## Fermi velocity, volume per atom and band gap for crystals with the half-Heusler structure

The table lists 6 crystals with the half-Heusler structure. For each, it gives the Fermi velocity, volume per atom and band gap. The values were calculated with r2SCAN+rVV10 in VASP.

| crystal | mean Fermi velocity (×10⁵ m/s) | volume per atom (Å³) | band gap (eV) |
|---|---|---|---|
| NbRuSi | 3.3 | 16.9 | 0.000 |
| LaPdSn | 1.9 | 26.6 | 0.000 |
| ScPdSn | 3.7 | 21.4 | 0.000 |
| ZnAgN | 2.6 | 13.2 | 0.000 |
| YPdSn | 3.2 | 23.9 | 0.000 |
| LiInSn | 11.5 | 22.5 | 0.000 |

The largest volume per atom belonged to LaPdSn. It came to 26.6 Å³. The smallest belonged to ZnAgN, at 13.2 Å³. Knowing the Fermi velocity did not help to predict the volume per atom here. The two were not clearly related.